This table holds calculated formation energy and mean nearest-neighbour distance for 12 crystals of space group P3m1. The calculations used AM05 as implemented in VASP. Unlike the other columns, the mean atomic mass follows directly from the formula.

```
crystal       formation energy (eV/atom)  mean atomic mass (u)  mean nearest-neighbour distance (Å)
InAuTe2                            −0.16                141.75                                 2.75
Zn6TeSeS4                          −0.64                 60.59                                 2.36
Al3CuPt                            −0.58                 67.91                                 2.48
SrAl2GaAs                          −0.36                 57.25                                 2.65
Ga2In4Sb3As3                       −0.13                 99.06                                 2.64
TaSiC2                             −0.01                 58.26                                 1.96
CoPd3Te2Se2                        −0.26                 98.92                                 2.61
KTiTlF6                            −2.94                 45.04                                 2.12
GeSnPbC                             0.76                102.64                                 2.37
AlAgS2                             −0.65                 49.74                                 2.40
GaAlAs2                            −0.36                 61.64                                 2.46
Al4Ni3Cu2Ir                        −0.36                 60.33                                 2.39
```

A higher mean atomic mass mostly goes with a higher formation energy in this table. One case against the trend: for Al3CuPt the mean atomic mass is 67.91 u and the formation energy is −0.58 eV/atom, for TaSiC2 the mean atomic mass is 58.26 u and the formation energy is −0.01 eV/atom. The higher mean atomic mass here comes with the lower formation energy. Zn6TeSeS4 and SrAl2GaAs also go against the tendency. The mean atomic mass of Zn6TeSeS4 is higher (60.59 u vs. 57.25 u), but its formation energy (−0.64 eV/atom) is lower than that of SrAl2GaAs (−0.36 eV/atom).